**Films that contain boron and their calculated maximum atomic spin moment, mean nearest-neighbour distance, surface energy and density of states near the Fermi level**

This brief covers 10 films that contain boron. Their maximum atomic spin moment, mean nearest-neighbour distance, surface energy and density of states near the Fermi level, as listed in the table, were calculated with PBEsol in VASP.

| crystal | crystal structure | film | max. spin moment of an atom (μB) | mean nearest-neighbour distance (Å) | surface energy (J/m²) | DOS within 0.2 eV of the Fermi level (states/eV per atom) |
|---|---|---|---|---|---|---|
| FeB4(001) | Pnnm | 6.0 Å | 0.699 | 1.725 | 2.859 | 0.285 |
| GdB12(001) | Fm-3m | 7.5 Å | 6.724 | 1.750 | 3.942 | 0.357 |
| CrB2(11-20) | P6/mmm | 7.4 Å | 0.625 | 1.865 | 2.822 | 0.607 |
| FeCoB2(100) | Pmn2_1 | 6.0 Å | 1.808 | 1.917 | 3.441 | 0.646 |
| FeB(001) | Cmcm | 4.4 Å | 1.655 | 1.929 | 3.500 | 0.864 |
| Fe2MoB4(001) | Immm | 12.5 Å | 1.632 | 1.935 | 2.740 | 0.509 |
| CoNi3B2(110) | Fmm2 | 3.6 Å | 1.120 | 1.938 | 2.711 | 0.912 |
| CoNiB(010) | Ima2 | 7.4 Å | 1.304 | 1.994 | 3.240 | 0.977 |
| FeNiB(010) | Ima2 | 5.0 Å | 2.609 | 2.002 | 3.230 | 0.897 |
| Co2B(101) | I4/mcm | 8.0 Å | 1.210 | 2.046 | 3.134 | 1.204 |

Maximum atomic spin moment and surface energy broadly go together in this set, with a larger maximum atomic spin moment usually matched by a higher surface energy. The tendency does not hold for Fe2MoB4(001) compared with FeB4(001). Although the maximum atomic spin moment of Fe2MoB4(001) is larger, 1.632 μB as opposed to 0.699 μB, its surface energy of 2.740 J/m² is lower than the 2.859 J/m² of FeB4(001).

A further exception concerns CoNi3B2(110) and CrB2(11-20). CoNi3B2(110) has the larger maximum atomic spin moment (1.120 μB against 0.625 μB), yet its surface energy (2.711 J/m²) is lower than that of CrB2(11-20) (2.822 J/m²). FeB(001) (maximum atomic spin moment 1.655 μB, surface energy 3.500 J/m²) and Fe2MoB4(001) (maximum atomic spin moment 1.632 μB, surface energy 2.740 J/m²) are nearly matched in the first property and distinct in the second. The largest maximum atomic spin moment in the table belongs to GdB12(001) (6.724 μB). The smallest belongs to CrB2(11-20) (0.625 μB).